This table summarises the ionisation energy and electron affinity of 9 films with (110) faces. The values are not measured but were calculated with HSE06 in VASP. The crystal structures had been relaxed beforehand with PBE.

| crystal | crystal structure | film | ionisation energy (eV) | electron affinity (eV) |
|---|---|---|---|---|
| K2SiBrF5(110) | – | 12 Å, Br at the surface | 4.833 | 2.06 |
| YScN2(110) | P4/mmm | 21.3 Å | 3.766 | 2.76 |
| ScInN2(110) | P4/mmm | 4.6 Å | 4.202 | 3.56 |
| GaN(110) | zinc blende | 9.7 Å | 6.551 | 3.90 |
| LiBiI4(110) | Imma | 9.4 Å | 6.943 | 4.27 |
| CdO(110) | zinc blende | 10.9 Å | 6.601 | 5.10 |
| HgSe(110) | zinc blende | 15.5 Å | 5.794 | 5.12 |
| TiSnS4(110) | Imma | 10.2 Å | 6.867 | 5.17 |
| In2Ge2O7(110) | C2/m | 5.3 Å | 8.657 | 5.45 |

In2Ge2O7(110) stands at the upper end of the range, with an electron affinity of 5.45 eV, and K2SiBrF5(110) at the lower end, with 2.06 eV. Crystals with a larger electron affinity tend, on the whole, to have a higher ionisation energy as well. One departure concerns HgSe(110) and LiBiI4(110). With an electron affinity of 5.12 eV, HgSe(110) exceeds LiBiI4(110) (4.27 eV), while its ionisation energy, at 5.794 eV, is lower than that of LiBiI4(110), at 6.943 eV.